## Maximum atomic spin moment and formation energy for a set of crystals that contain manganese

We calculate the maximum atomic spin moment and formation energy of 11 crystals that contain manganese with PBEsol, using Quantum ESPRESSO 7.5, and collect the values in the table below. The mean atomic mass is given by the formula and is not a calculated result.

| crystal | max. spin moment of an atom (μB) | mean atomic mass (u) | formation energy (eV/atom) |
|---|---|---|---|
| MnFe2NiB4 (Pm) | 1.39 | 33.6 | -0.44 |
| Sr2HfMnO6 (P4/mmm) | 2.36 | 50.5 | -2.87 |
| MnCo3 (R-3m) | 2.64 | 57.9 | 0.11 |
| BaNbMnAs2 (I-4m2) | 2.74 | 87.0 | -0.67 |
| MnFeNi6 (Fm-3m) | 3.10 | 57.9 | -0.10 |
| MnNi6Pt (Fm-3m) | 3.37 | 75.3 | -0.07 |
| MnNiSb (I-4m2) | 3.58 | 78.5 | -0.10 |
| Mn4CoNiCu2Sb4 (I-42m) | 3.64 | 79.3 | -0.01 |
| CaMnBi2 (I4/mmm) | 3.71 | 128.2 | -0.29 |
| TaNbMnO6 (P4_2nm) | 3.90 | 47.2 | -2.53 |
| MnCd4Se5 (R3m) | 4.17 | 89.9 | -0.49 |

The formation energy ranges from -2.87 eV/atom for Sr2HfMnO6 to 0.11 eV/atom for MnCo3. In this table, the formation energy does not follow the mean atomic mass in any clear way. Splitting the table, we find a mean formation energy of -0.14 eV/atom for the 5 crystals that contain nickel and of -1.12 eV/atom for the rest.